Given below: longitudinal speed of sound, formation energy and Young's modulus of 14 crystals that contain germanium. All values were calculated with r2SCAN, using the unnamed code.

```
crystal	longitudinal speed of sound (km/s)	formation energy (eV/atom)	Young's modulus (GPa)
Ge3C5 (P-43m)	9.2	0.653	450.13
Zr2GeSnO8 (I-42m)	7.1	-2.729	201.64
Mg4SiGeO8 (F-43m)	9.2	-2.791	290.37
SiGe3O8 (P2/m)	9.1	-2.065	408.04
Ge7C (Pmn2_1)	5.4	0.338	141.57
ScGa11Ge6O30 (P1)	7.0	-2.032	182.27
Ti4Ni3PtGe4 (P-43m)	6.0	-0.792	216.32
GeO2 (I-42d)	3.8	-1.745	46.40
Mn3Cd2Re3Ge4 (Cmmm)	4.8	0.158	167.64
Si3Ge (P3m1)	7.5	0.023	158.93
ZrGe2SnO8 (P-1)	8.0	-2.163	335.23
Cs2GePbI6 (Fm-3m)	2.6	-1.189	24.95
Ta4GeC3 (P-43m)	4.5	0.007	75.04
V2Mo2Si7Ge (Cm)	8.3	-0.378	376.43
```

In most cases, the crystal with the higher longitudinal speed of sound also has the higher Young's modulus. An exception: the longitudinal speed of sound of Si3Ge is higher than that of Ti4Ni3PtGe4 (7.5 km/s against 6.0 km/s), but its Young's modulus is lower (158.93 GPa against 216.32 GPa). The tendency fails for Mg4SiGeO8 and V2Mo2Si7Ge too: with 9.2 km/s against 8.3 km/s, Mg4SiGeO8 has the higher longitudinal speed of sound, but with 290.37 GPa against 376.43 GPa, its Young's modulus is lower than that of V2Mo2Si7Ge. Average longitudinal speed of sound of the 4 crystals that contain silicon: 8.5 km/s. Of the others: 5.8 km/s.